# Computed elastic constant C44, transverse speed of sound and elastic constant C13 of crystals that contain bismuth

I calculated the elastic constant C44, transverse speed of sound and elastic constant C13 of 12 crystals that contain bismuth with MACE-MPA-0+D3(BJ), using MACE 0.3.16, and collected the results in the following table.

| crystal | structure | C44 (GPa) | transverse speed of sound (km/s) | C13 (GPa) |
|---|---|---|---|---|
| ScAlBi2O6 | R3 | 52.9 | 2.8 | 48.2 |
| AlIn3Bi4 | P3m1 | 8.7 | 1.2 | 30.2 |
| CaMg2Bi2 | P-3m1 | 26.4 | 2.0 | 24.5 |
| Pb4BiSb3O14 | R-3m | 61.9 | 2.6 | 96.0 |
| AlGaBi2O6 | R-3 | 61.0 | 2.9 | 51.8 |
| BiAsTe2 | P3m1 | 19.5 | 1.5 | 37.9 |
| Si4BiSb3O14 | R-3m | 82.4 | 3.6 | 169.0 |
| Ba2YBiO6 | P4/mmm | 53.0 | 3.1 | 49.7 |
| ScBiTeO2 | I4mm | 22.6 | 2.2 | 57.6 |
| Li2NbBiO6 | R-3 | 81.5 | 3.4 | 91.1 |
| LaGaBi2O6 | R3 | 38.1 | 2.1 | 76.6 |
| Ga2In2Bi3As | R3m | 13.0 | 1.5 | 34.4 |

I found that a higher transverse speed of sound usually went together with a higher elastic constant C44. An exception to this was Ba2YBiO6: its transverse speed of sound (3.1 km/s) was higher than that of Pb4BiSb3O14 (2.6 km/s), but its elastic constant C44 (53.0 GPa) was lower than that of Pb4BiSb3O14 (61.9 GPa). Averaged over the 8 crystals that contain oxygen, the transverse speed of sound was 2.8 km/s. For the other crystals it was 1.6 km/s. Of all the crystals in the table, Si4BiSb3O14 had the highest transverse speed of sound (3.6 km/s), and AlIn3Bi4 had the lowest transverse speed of sound (1.2 km/s).